Table of mean nearest-neighbour distance and surface energy: films that contain lead

For this sheet I ran PET-MAD-S 1.6 calculations in UPET on 7 films that contain lead. The table gives the resulting mean nearest-neighbour distance and surface energy.

```
crystal          crystal structure    film  mean nearest-neighbour distance (Å)  surface energy (J/m²)
MgPb(11-20)                   R-3m   8.9 Å                                 3.01                    0.5
SnPb2TeSe2(010)               Imm2  12.4 Å                                 2.86                    0.1
Li2AgPb(110)                 F-43m   9.4 Å                                 2.78                    0.6
Pb5SeS4(11-20)                R-3m   8.6 Å                                 2.75                    0.3
Ge3Pb(11-20)                  P3m1  10.5 Å                                 2.57                    0.7
LiBe2GePb(100)              P4/nmm   5.9 Å                                 2.41                    0.5
ZnPbS2(11-20)                  R3m   7.8 Å                                 2.40                    0.3
```

No clear tendency links the mean nearest-neighbour distance to the surface energy among these crystals. In this table Ge3Pb(11-20) has the highest surface energy, 0.7 J/m², and SnPb2TeSe2(010) the lowest, 0.1 J/m².